## Gap between filled and empty levels and substitution energy of carbon-doped crystals that contain germanium

The table below gives calculated values of the gap between filled and empty levels and substitution energy for 15 carbon-doped crystals that contain germanium. All calculations used PBE as implemented in VASP 6.6.1.

```json
[
  {"crystal": "SiGe3", "crystal structure": "P3m1", "defect": "C-doped, cell of 32 atoms", "gap between filled and empty levels (eV)": 0.00, "substitution energy (eV)": 2.42},
  {"crystal": "Ge", "crystal structure": "diamond", "defect": "C-doped, cell of 32 atoms", "gap between filled and empty levels (eV)": 0.00, "substitution energy (eV)": 2.21},
  {"crystal": "SiGe5N8", "crystal structure": "R-3m", "defect": "C-doped, cell of 28 atoms", "gap between filled and empty levels (eV)": 0.00, "substitution energy (eV)": 2.94},
  {"crystal": "Ge3N4", "crystal structure": "Fd-3m", "defect": "C-doped, cell of 28 atoms", "gap between filled and empty levels (eV)": 0.00, "substitution energy (eV)": 2.92},
  {"crystal": "Ge5SnN8", "crystal structure": "R-3m", "defect": "C-doped, cell of 28 atoms", "gap between filled and empty levels (eV)": 0.00, "substitution energy (eV)": 2.56},
  {"crystal": "Si3Ge3N8", "crystal structure": "R-3m", "defect": "C-doped, cell of 28 atoms", "gap between filled and empty levels (eV)": 0.00, "substitution energy (eV)": 3.11},
  {"crystal": "SiGe", "crystal structure": "P2/m", "defect": "C-doped, cell of 24 atoms", "gap between filled and empty levels (eV)": 0.02, "substitution energy (eV)": 1.89},
  {"crystal": "GeSn2N4", "crystal structure": "Pm", "defect": "C-doped, cell of 28 atoms", "gap between filled and empty levels (eV)": 0.29, "substitution energy (eV)": 2.69},
  {"crystal": "Si7Ge3", "crystal structure": "Imm2", "defect": "C-doped, cell of 30 atoms", "gap between filled and empty levels (eV)": 0.51, "substitution energy (eV)": 1.22},
  {"crystal": "Si2GeN4", "crystal structure": "Pm", "defect": "C-doped, cell of 28 atoms", "gap between filled and empty levels (eV)": 0.55, "substitution energy (eV)": 3.05},
  {"crystal": "HfGe5N8", "crystal structure": "Pm", "defect": "C-doped, cell of 28 atoms", "gap between filled and empty levels (eV)": 0.66, "substitution energy (eV)": 2.33},
  {"crystal": "Zr3Ge3N8", "crystal structure": "R3", "defect": "C-doped, cell of 28 atoms", "gap between filled and empty levels (eV)": 0.69, "substitution energy (eV)": 1.83},
  {"crystal": "Mg2SiGeN4", "crystal structure": "Pc", "defect": "C-doped, cell of 32 atoms", "gap between filled and empty levels (eV)": 0.81, "substitution energy (eV)": 3.79},
  {"crystal": "Si5GeN8", "crystal structure": "I-4", "defect": "C-doped, cell of 28 atoms", "gap between filled and empty levels (eV)": 0.90, "substitution energy (eV)": 2.79},
  {"crystal": "Ge2SiN4", "crystal structure": "I-42d", "defect": "C-doped, cell of 28 atoms", "gap between filled and empty levels (eV)": 0.91, "substitution energy (eV)": 2.39}
]
```

The substitution energy ranges from 1.22 eV for C-doped Si7Ge3 to 3.79 eV for C-doped Mg2SiGeN4. In the present data, substitution energy and gap between filled and empty levels vary largely independently of each other. Of the crystals in the table, 11 contain nitrogen. Their mean substitution energy is 2.76 eV, whereas that of the others is 1.94 eV. C-doped Si3Ge3N8 and C-doped Si2GeN4 have nearly the same substitution energy (3.11 eV and 3.05 eV) but clearly different gaps between filled and empty levels (0.00 eV and 0.55 eV). All defects considered are neutral. Their energies are given for atoms exchanged with the pure elements.